Table of maximum atomic spin moment and gap between filled and empty levels for point defects in crystals that contain chlorine

The 10 point defects in crystals that contain chlorine in the table come with their maximum atomic spin moment and gap between filled and empty levels. These are LDA results from VASP 6.6.1. The geometries come from an earlier relaxation with r2SCAN.

| crystal | crystal structure | defect | max. spin moment of an atom (μB) | gap between filled and empty levels (eV) |
|---|---|---|---|---|
| CaCl2O4 | – | Ca vacancy, sheet, cell of 27 atoms | 0.078 | 0.000 |
| KClO3 | P2_1/m | Te-doped, cell of 40 atoms | 0.203 | 0.461 |
| BaClF | P4/nmm | Ba vacancy, cell of 23 atoms | 0.245 | 0.000 |
| ThCl4 | I4_1/amd | Cl vacancy, cell of 29 atoms | 0.276 | 0.037 |
| SrBiClO2 | Cmcm | 25% Se | 0.290 | 0.194 |
| Ac2BrClO2 | P4mm | S-doped, cell of 24 atoms | 0.398 | 0.026 |
| Hg3S2Cl2 | I2_13 | 12.5% Se | 0.405 | 0.311 |
| K2PtCl4 | P4/mmm | Cl vacancy, cell of 27 atoms | 0.543 | 0.504 |
| Cd2AgCCl | P4mm | Ni-doped, cell of 30 atoms | 0.638 | 0.000 |
| Cs3BrCl2 | P-3m1 | O-doped, cell of 24 atoms | 0.733 | 0.104 |

Sorting by maximum atomic spin moment does not bring any clear order into the gap between filled and empty levels. Compare S-doped Ac2BrClO2 and Hg3S2Cl2 with 12.5% Se. The maximum atomic spin moment is almost equal (0.398 μB and 0.405 μB). The gap between filled and empty levels is clearly different (0.026 eV and 0.311 eV).